Computed values of band gap and effective hole mass for crystals that contain tungsten

The band gap and effective hole mass of 16 crystals that contain tungsten were calculated with r2SCAN+rVV10 by means of VASP. The values are reported in the table below. The crystal structures had been relaxed beforehand with rev-vdW-DF2.

```
crystal            band gap (eV)  hole mass (mₑ)
Cr3WO12 (Pm)               1.248            2.13
WMoO6 (Pmn2_1)             1.499            1.73
WMoO6 (Pmc2_1)             1.634            1.71
WMoTe4 (Cc)                0.922            1.33
WMo3Se8 (Imm2)             0.967            0.92
WMoSe4 (Pmma)              0.976            0.91
W3MoSe8 (P-6m2)            1.005            0.89
WMoSeS3 (Pm)               1.028            0.74
WMo3S8 (Imm2)              0.987            0.73
WMo3S8 (Pmm2)              0.964            0.72
WMoS4 (Pmma)               0.967            0.71
W2SeS3 (Cm)                1.079            0.70
WMoTe2Se2 (P-6m2)          0.442            0.64
WMo3O8 (P-6m2)             0.581            0.58
WMo2O6 (P3m1)              0.529            0.52
WMoO4 (P-6m2)              0.542            0.49
```

Of all entries, the effective hole mass of Cr3WO12 is the largest, with 2.13 mₑ. The effective hole mass of WMoO4 is the smallest, with 0.49 mₑ. The effective hole mass and the band gap are broadly related in the same sense, a larger effective hole mass usually going with a larger band gap. Comparison of WMoTe4 with W2SeS3 shows a departure from this pattern. The effective hole mass of WMoTe4 is larger (1.33 mₑ compared with 0.70 mₑ), whereas its band gap is smaller (0.922 eV compared with 1.079 eV).